None of the values in this table are measured. The maximum zone-centre phonon frequency without LO shift and band gap of these 10 crystals that contain arsenic come from PBEsol calculations carried out in the unnamed plane-wave code.

```
crystal      structure  max. phonon at Γ, no LO shift (cm⁻¹)  band gap (eV)
BaAg2As2        I4/mmm                                175.51           0.00
Al5InAs6          P31m                                356.92           1.47
Zn2SiGeAs4         I-4                                378.70           0.62
Al3SbAsP            Cm                                412.73           0.79
TaAsP             C2/m                                418.99           0.00
AlGa2AsP2       C222_1                                431.72           1.36
Al6AsP5           P3m1                                471.67           1.17
Zn3Sn2As2O2     I4/mmm                                483.93           0.00
AlGa2BAs4         P3m1                                589.43           0.00
Mg2Sb3AsO12       Cmm2                                776.18           1.05
```

Sorting the table by maximum zone-centre phonon frequency without LO shift does not put the band gap in any recognisable order.